## Crystals that contain potassium: band gaps

The band gaps given here for 14 crystals that contain potassium came from mBJ calculations run in VASP. Relaxed structures were taken from prior PBEsol calculations. The mean atomic mass was worked out from the formula and was not part of the computed results.

| crystal | structure | mean atomic mass (u) | band gap (eV) |
|---|---|---|---|
| KYPb2O6 | I-42m | 63.84 | 0.559 |
| K2HgSnTe4 | I-42m | 113.49 | 0.851 |
| K2NbBiO6 | Fm-3m | 47.61 | 1.124 |
| CsK3Se6 | Cm | 72.40 | 1.340 |
| KCdAs | P4/nmm | 75.48 | 1.431 |
| K2Ag2TeSe | P4mm | 83.42 | 1.958 |
| KAgO2 | Cmcm | 44.74 | 2.338 |
| KRhO2 | R-3m | 43.50 | 2.528 |
| KAgO | I4/mmm | 54.32 | 2.604 |
| RbK3Hg2O4 | Amm2 | 66.79 | 3.632 |
| K3Ta3B2O12 | P-62m | 43.69 | 4.114 |
| CsKZnS2O6 | R3m | 36.14 | 6.829 |
| K2MgZnF6 | Fm-3m | 28.19 | 8.496 |
| KHClF | Ima2 | 23.64 | 8.997 |

Of all entries, KHClF had the largest band gap, at 8.997 eV, and KYPb2O6 the smallest, at 0.559 eV. In most pairs of crystals, the one with the higher mean atomic mass had the smaller band gap.

K2Ag2TeSe and KYPb2O6 did not fit this. The mean atomic mass of K2Ag2TeSe was higher (83.42 u against 63.84 u), but its band gap, 1.958 eV, was larger than the 0.559 eV of KYPb2O6. Likewise, RbK3Hg2O4 had a higher mean atomic mass than K2NbBiO6, 66.79 u compared with 47.61 u. Its band gap, at 3.632 eV, was nevertheless larger than the 1.124 eV recorded for K2NbBiO6.